### Substitution energy and change in volume per atom of phosphorus-doped crystals

The following table gives the substitution energy and change in volume per atom of 14 phosphorus-doped crystals. The values are results of PBEsol calculations carried out in Quantum ESPRESSO 7.5.

```
crystal      crystal structure                                                              defect  substitution energy (eV)  change in volume (%)
CaFe2As2                I4/mmm                                           P-doped, cell of 25 atoms                      −0.9                 −1.22
TaGe2B                    P3m1                                           P-doped, cell of 36 atoms                      −0.2                 −0.49
Co9S8                    Fm-3m                                           P-doped, cell of 34 atoms                       0.1                 −0.07
Zn3Hg3Se2S4               P3m1                                           P-doped, cell of 36 atoms                       0.9                 −1.21
HgSe                       R3m  P-doped, −1.2% biaxial strain in the (111) plane, cell of 32 atoms                       1.0                 −0.77
TiAl2Mo3C2                P3m1                                           P-doped, cell of 32 atoms                       1.5                  2.77
CdHgSeS                   P3m1                                           P-doped, cell of 36 atoms                       1.8                 −0.88
Cd3Te2Se                  P3m1                                           P-doped, cell of 36 atoms                       1.8                 −0.98
WMoN2                 P6_3/mmc                                           P-doped, cell of 32 atoms                       2.1                  2.94
ZnHgO2                    P3m1                                           P-doped, cell of 36 atoms                       2.9                  2.99
Ta2N                 CdI2 type                                           P-doped, cell of 27 atoms                       3.1                  3.28
Zr5HfN6                   Pmmm                                           P-doped, cell of 24 atoms                       3.2                  4.30
ZrN                  rock salt                                           P-doped, cell of 32 atoms                       3.3                  3.26
ScZnGaO4                   R3m                                           P-doped, cell of 28 atoms                       6.6                  4.50
```

The change in volume per atom and the substitution energy broadly go together: crystals whose change in volume per atom is larger mostly have a higher substitution energy. A departure from this is found for P-doped Co9S8 and P-doped Cd3Te2Se. Although the change in volume per atom of P-doped Co9S8 is larger (−0.07 % versus −0.98 %), its substitution energy is lower (0.1 eV versus 1.8 eV). P-doped TaGe2B and P-doped Zn3Hg3Se2S4 likewise depart from the tendency. With −0.49 % against −1.21 %, P-doped TaGe2B has the larger change in volume per atom, but its substitution energy (−0.2 eV) is lower than that of P-doped Zn3Hg3Se2S4 (0.9 eV). Of the crystals in the table, P-doped ScZnGaO4 has the highest substitution energy, at 6.6 eV, and P-doped CaFe2As2 the lowest, at −0.9 eV. The 3 crystals that contain zinc have a mean substitution energy of 3.5 eV, the remainder one of 1.5 eV. The defects are neutral, and their energies refer to atoms exchanged with the pure elements.